For 14 crystals of four elements, the volume per atom and density were calculated with GFN1-xTB, using tblite. The results are given in the following table. The mean atomic mass in the table is not a result of the calculations. It follows directly from the chemical formula.

```
crystal      structure  mean atomic mass (u)  volume per atom (Å³)  density (g/cm³)
AlB4P4N            R3m                 20.81                12.046              2.9
NbSi3Ge2C2          Cm                 43.31                15.354              4.7
NbWMo2S8            Cm                 60.43                16.891              5.9
Al5GaAsP5           Cm                 36.20                21.609              2.8
Ga6As4PN            Cm                 63.58                21.682              4.9
Al2GaAsP2         P3m1                 43.43                21.945              3.3
Al4SbAsP2           Cm                 45.82                22.163              3.4
Al4SbAsP2        P-42m                 45.82                22.212              3.4
Al4InAs2P3         R3m                 46.55                22.421              3.4
AlGa3InP5          R3m                 50.58                22.795              3.7
Al3Ga4As6P       I-4m2                 60.02                22.871              4.4
Al2Ga3InAs6       P31m                 68.96                23.251              4.9
Al3Ga2SbAs4        R3m                 64.18                23.449              4.5
Ga3In3AsP5          Cm                 65.29                24.191              4.5
```

In general, the mean atomic mass is higher where the volume per atom is larger. Compared with NbWMo2S8, Al4SbAsP2 (P-42m) has a larger volume per atom, 22.212 Å³ against 16.891 Å³. Its mean atomic mass, however, is lower: 45.82 u against 60.43 u. Although Ga6As4PN and Al2GaAsP2 are close in volume per atom, at 21.682 Å³ and 21.945 Å³, their mean atomic mass is 63.58 u and 43.43 u respectively. A mean volume per atom of 22.579 Å³ is found for the 10 crystals that contain arsenic, and one of 16.771 Å³ for the others.